Below are band gaps of 8 crystals of space group Pmmn, calculated with GLLB-SC using GPAW 26.7.0. The structures used here had earlier been relaxed with PBEsol. The column of mean atomic mass is taken from the formulas alone.

| crystal | band gap (eV) | mean atomic mass (u) |
|---|---|---|
| ZnPbS2 | 0.967 | 84.17 |
| CdPbS2 | 1.329 | 95.93 |
| MgPbS2 | 2.116 | 73.91 |
| V2O5 | 3.188 | 25.98 |
| Ta2O5 | 4.457 | 63.13 |
| Nb2O5 | 4.468 | 37.97 |
| MgZnO2 | 4.526 | 30.42 |
| ZrHfO4 | 7.370 | 55.62 |

On the whole, band gap runs against mean atomic mass: where the mean atomic mass is higher, the band gap tends to be smaller. ZrHfO4 and V2O5 go against this: ZrHfO4 has the higher mean atomic mass of the two (55.62 u against 25.98 u), yet its band gap is larger, 7.370 eV against 3.188 eV.